Computed transverse speed of sound and minimum optical phonon frequency for crystals of four elements

These are calculated values, not measured ones: transverse speed of sound and minimum optical phonon frequency for 7 crystals of four elements, computed with MACE-MPA-0 using MACE.

| crystal | transverse speed of sound (km/s) | min. optical phonon at Γ (cm⁻¹) |
|---|---|---|
| Ti2Nb2CN (Pm) | 3.74 | 110.7 |
| TiTaNbC3 (Imm2) | 4.80 | 143.3 |
| FeBiSO2 (P4mm) | 2.44 | 106.5 |
| CaCdHg6S8 (P-42m) | 1.43 | 20.4 |
| RbSn2Sb3O12 (R-3) | 2.16 | 23.0 |
| LuTaPb2O6 (R3) | 1.97 | 54.4 |
| Ca2GaAgTe4 (I-42m) | 1.19 | 22.6 |

Of all entries, TiTaNbC3 has the highest minimum optical phonon frequency (143.3 cm⁻¹), while the minimum optical phonon frequency of CaCdHg6S8 is lowest (20.4 cm⁻¹). There is a tendency for the transverse speed of sound to be higher where the minimum optical phonon frequency is higher. LuTaPb2O6 and RbSn2Sb3O12 go against this: the minimum optical phonon frequency of LuTaPb2O6 is higher (54.4 cm⁻¹ against 23.0 cm⁻¹), yet its transverse speed of sound is lower (1.97 km/s against 2.16 km/s).